## Calculated minimum direct gap and effective hole mass of crystals of three elements

We calculate the minimum direct gap and effective hole mass of 10 crystals of three elements with r2SCAN, using VASP, and collect the results in the table below. A relaxation with PBE precedes these calculations and fixes the structures. The column for the mean atomic mass follows from each formula and needs no calculation.

| crystal | mean atomic mass (u) | minimum direct gap (eV) | hole mass (mₑ) |
|---|---|---|---|
| Si5GeSn2 (Cmm2) | 56.3 | 0.397 | 0.149 |
| CeAg2As2 (P-3m1) | 101.1 | 0.532 | 0.876 |
| Al3SbAs2 (I-4m2) | 58.8 | 1.542 | 0.233 |
| TiSiO4 (P-42_1m) | 23.3 | 2.017 | 1.888 |
| TiGe3O8 (Immm) | 32.8 | 2.081 | 1.526 |
| YNbO4 (P-4m2) | 41.0 | 2.454 | 1.449 |
| HfTiO4 (Pmn2_1) | 48.4 | 2.508 | 2.024 |
| TiWO5 (Pmc2_1) | 44.5 | 2.638 | 3.969 |
| SnSiO4 (I4_1md) | 35.1 | 2.844 | 1.457 |
| TiSiO4 (I-4) | 23.3 | 4.634 | 1.652 |

The effective hole mass is largest for TiWO5, at 3.969 mₑ, and smallest for Si5GeSn2, at 0.149 mₑ. Sorting by effective hole mass, we find that the minimum direct gap mostly rises along with it. A case that does not fit is the comparison of TiSiO4 (P-42_1m) (effective hole mass 1.888 mₑ, minimum direct gap 2.017 eV) with SnSiO4 (effective hole mass 1.457 mₑ, minimum direct gap 2.844 eV), where the larger effective hole mass is accompanied by a smaller minimum direct gap. The 7 crystals that contain oxygen have a mean effective hole mass of 1.995 mₑ, and the others have one of 0.419 mₑ.